### Crystals that contain oxygen: net spin moment per atom and formation energy

We calculate the net spin moment per atom and formation energy of 21 crystals that contain oxygen with r2SCAN, using GPAW, and collect the results in the table below.

```
crystal	structure	net moment per atom (μB)	formation energy (eV/atom)
LaCrTeO6	P-31m	0.255	-2.102
BaSrCo2O6	P4/mmm	0.589	-1.867
HfTi2MoO8	Pmmm	0.167	-3.030
ZnCuSn2O6	R3	0.100	-1.478
Sr2MnO3	C2/c	0.833	-2.555
BaCuO2	Pmma	0.246	-1.716
Nb3VO8	Cmmm	0.332	-2.824
Sr3Cu2PbO6	C2	0.025	-1.944
SrRuO3	I4/mcm	0.403	-2.041
VCrO3	R3c	1.000	-2.477
Hf2NbVO8	Cmm2	0.167	-3.260
TiTaV2O8	Pm	0.250	-2.921
TiTaNbVO8	Pm	0.250	-2.976
NiSnO3	R3c	0.000	-1.562
InFeO3	R3c	1.000	-1.664
V2AlO4	spinel	0.714	-2.733
YSc2TiO6	R32	0.100	-3.460
In2CuGeO6	P-6m2	0.121	-1.428
Nb3VO8	Pmmm	0.268	-2.774
Mn2CrO4	C2/c	0.286	-2.154
AlFeO3	R3c	1.000	-2.386
```

BaCuO2 and TiTaV2O8 have nearly the same net spin moment per atom (0.246 μB and 0.250 μB), but their formation energy differs clearly (-1.716 eV/atom against -2.921 eV/atom). The net spin moment per atom and the formation energy show no clear relation in this table. The 4 crystals that contain copper have a mean net spin moment per atom of 0.123 μB, and the others one of 0.448 μB.

Some of these crystals exist only on paper, and calculations of this kind do not tell whether the others can be made.